# Computed defect formation energy, maximum shift of a host atom and maximum atomic spin moment across point defects in crystals that contain iron

For each of 9 point defects in crystals that contain iron, the table gives the defect formation energy, maximum shift of a host atom and maximum atomic spin moment as calculated with PBEsol in Quantum ESPRESSO 7.5.

```
crystal     crystal structure                                                                               defect  defect formation energy (eV)  max. shift of a host atom (Å)  max. spin moment of an atom (μB)
La2AlFeO6                 R-3                                                         Al vacancy, cell of 39 atoms                          6.27                           0.25                             3.585
AlFeCo2               Heusler                                                         Al vacancy, cell of 31 atoms                          3.56                           0.07                             2.717
Fe7Co                  I4/mmm  Fe vacancy (site 1 of 3), −2.4% biaxial strain in the (001) plane, cell of 31 atoms                          2.15                           0.07                             2.523
FeNi6Pt                P4/mmm                                                         Fe vacancy, cell of 31 atoms                          2.06                           0.04                             2.817
VAlFe2                Heusler                                                  Fe-on-Al antisite, cell of 32 atoms                          1.69                           0.02                             2.725
FePt3              Cu3Au type                                                         Fe vacancy, cell of 31 atoms                          1.05                           0.01                             3.301
FePd3              Cu3Au type                                                  Pd-on-Fe antisite, cell of 32 atoms                          0.23                           0.04                             3.334
FeNi                     R-3m                                                  Ni-on-Fe antisite, cell of 32 atoms                         -0.22                           0.01                             2.555
MnFeCo3Ni3               R-3m                                                  Fe-on-Mn antisite, cell of 32 atoms                         -0.27                           0.02                             2.780
```

Values of defect formation energy range from -0.27 eV for the Fe-on-Mn antisite in MnFeCo3Ni3 to 6.27 eV for the Al vacancy in La2AlFeO6. On the whole, the maximum shift of a host atom rises with the defect formation energy. The Fe-on-Al antisite in VAlFe2 and the Pd-on-Fe antisite in FePd3 run against this: the Fe-on-Al antisite in VAlFe2 has the higher defect formation energy (1.69 eV against 0.23 eV), yet its maximum shift of a host atom is smaller, 0.02 Å against 0.04 Å. Similarly, the Fe vacancy in FePt3 has a higher defect formation energy than the Fe-on-Mn antisite in MnFeCo3Ni3, at 1.05 eV compared with -0.27 eV, while its maximum shift of a host atom is smaller, at 0.01 Å compared with 0.02 Å. The 3 crystals that contain aluminium have a mean defect formation energy of 3.84 eV, against 0.83 eV for the others.